## Exercise: change in volume per atom and distance to the site's neighbours for a set of zinc-doped crystals

Consider the following 14 zinc-doped crystals. Their change in volume per atom and distance to the site's neighbours were calculated using UPET 0.3.1 at the PET-OMat-S+D3(BJ) level, and the results are given in the table.

```
crystal        crystal structure                                                               defect  change in volume (%)  mean distance to neighbours (Å)
InBP2                      P-4m2                                           Zn-doped, cell of 32 atoms                 3.172                             2.40
GaInCu2S4                    I-4                                           Zn-doped, cell of 32 atoms                 1.070                             2.35
AlGaO3                       R3c                                           Zn-doped, cell of 40 atoms                 0.708                             2.12
MgGa2GeN4                    I-4                                           Zn-doped, cell of 40 atoms                 0.505                             2.02
AlAs                        Imm2  Zn-doped, −1.5% biaxial strain in the (110) plane, cell of 32 atoms                 0.134                             2.43
Ba2AgSb                  Heusler                                           Zn-doped, cell of 32 atoms                 0.014                             3.62
AuBr                    P4_2/ncm  Zn-doped, −1.6% biaxial strain in the (001) plane, cell of 32 atoms                -0.034                             2.42
Ga4TeSe2S                   P3m1                                           Zn-doped, cell of 32 atoms                -0.545                             2.45
Ga3InTe4                    P3m1                                           Zn-doped, cell of 32 atoms                -0.552                             2.64
Ga2SeS                     P-6m2                                           Zn-doped, cell of 32 atoms                -0.610                             2.43
Ga4Se3S                     P3m1                                           Zn-doped, cell of 32 atoms                -0.725                             2.44
Ag2HgSiTe2Se2                 C2                                           Zn-doped, cell of 32 atoms                -0.862                             2.63
Mg2Ge               antifluorite                                           Zn-doped, cell of 24 atoms                -1.151                             2.70
Hg3TeS2                     P3m1                                           Zn-doped, cell of 24 atoms                -2.235                             2.47
```

At one end of the range of changes in volume per atom stands Zn-doped InBP2, with 3.172 %. At the other end is Zn-doped Hg3TeS2, with -2.235 %. The change in volume per atom and the distance to the site's neighbours broadly move in opposite directions: the crystals with a larger change in volume per atom are, for the most part, those with a smaller distance to the site's neighbours. Compare Zn-doped Ba2AgSb with Zn-doped Ga4Se3S: Zn-doped Ba2AgSb has the larger change in volume per atom, 0.014 % as against -0.725 %, and yet its distance to the site's neighbours (3.62 Å) is larger than that of Zn-doped Ga4Se3S (2.44 Å). The 3 crystals that contain indium have a mean change in volume per atom of 1.230 %, while the others average -0.436 %.